**Calculated distance to the site's neighbours and change in volume per atom of point defects in crystals that contain aluminium**

This table holds calculated distance to the site's neighbours and change in volume per atom for 11 point defects in crystals that contain aluminium. The method is PET-OMat-S, the program UPET.

| crystal | crystal structure | defect | mean distance to neighbours (Å) | change in volume (%) |
|---|---|---|---|---|
| AlAg | Pm | 6.25% Zn, +1.5% biaxial strain in the (001) plane | 2.876 | −0.119 |
| AlAs | rock salt | 6.25% Zn | 2.699 | −0.013 |
| AlPt | P2_13 | 3.12% Mn | 2.658 | −0.097 |
| Al3Ni | P-6m2 | 25% Cu | 2.525 | 1.096 |
| AlNi3 | Cu3Au type | 11.1% Ge | 2.514 | 0.132 |
| ScAl3O6 | R3 | Cd-doped, cell of 40 atoms | 2.296 | 1.372 |
| Al2GaInN4 | I-4 | Hg-doped, cell of 32 atoms | 2.245 | 3.373 |
| Ti3AlC2 | P6_3/mmc | 25% B | 2.208 | 2.185 |
| Al3InO6 | Cm | 8.33% N | 2.087 | 1.367 |
| AlGaIn2O4 | P-3m1 | Sn-doped, cell of 32 atoms | 2.079 | 3.374 |
| AlN | zinc blende | 6.25% Co | 1.961 | 0.544 |

In most cases, the crystals with the larger change in volume per atom have the smaller distance to the site's neighbours. Hg-doped Al2GaInN4 and AlN with 6.25% Co run against this: Hg-doped Al2GaInN4 has the larger change in volume per atom (3.373 % against 0.544 %), yet its distance to the site's neighbours is larger (2.245 Å against 1.961 Å). The distance to the site's neighbours is largest for AlAg with 6.25% Zn and smallest for AlN with 6.25% Co, at 2.876 Å and 1.961 Å. For the 3 crystals that contain indium, the mean distance to the site's neighbours is 2.137 Å. For the rest it is 2.467 Å.